# Crystals that contain selenium: electron–phonon coupling constant, Young's modulus, longitudinal speed of sound and mean nearest-neighbour distance

For 7 crystals that contain selenium I give here the electron–phonon coupling constant, Young's modulus, longitudinal speed of sound and mean nearest-neighbour distance. The values come from my own calculations with PBEsol, run in the unnamed plane-wave code.

```
crystal           electron–phonon coupling λ  Young's modulus (GPa)  longitudinal speed of sound (km/s)  mean nearest-neighbour distance (Å)
Sc2TeSe (R-3m)                          0.42                     97                                4.80                                 2.73
ScSe (NiAs type)                        0.35                    136                                5.62                                 2.71
YSe (rock salt)                         0.78                     92                                4.70                                 2.85
Sc2SeS (R-3m)                           0.43                    129                                6.03                                 2.59
Sc2PSe (R-3m)                           0.26                    156                                6.42                                 2.63
Sc2AsSe (R-3m)                          0.29                    141                                5.69                                 2.68
LaSe (rock salt)                        0.37                     91                                4.33                                 3.01
```

A larger electron–phonon coupling constant mostly goes with a lower Young's modulus in this table. The tendency does not hold for Sc2SeS and LaSe: with 0.43 the electron–phonon coupling constant of Sc2SeS is larger than the 0.37 of LaSe, while the Young's modulus of Sc2SeS, 129 GPa, is higher than that of LaSe, 91 GPa. Of the crystals listed, YSe has the largest electron–phonon coupling constant, 0.78, and Sc2PSe the smallest, 0.26.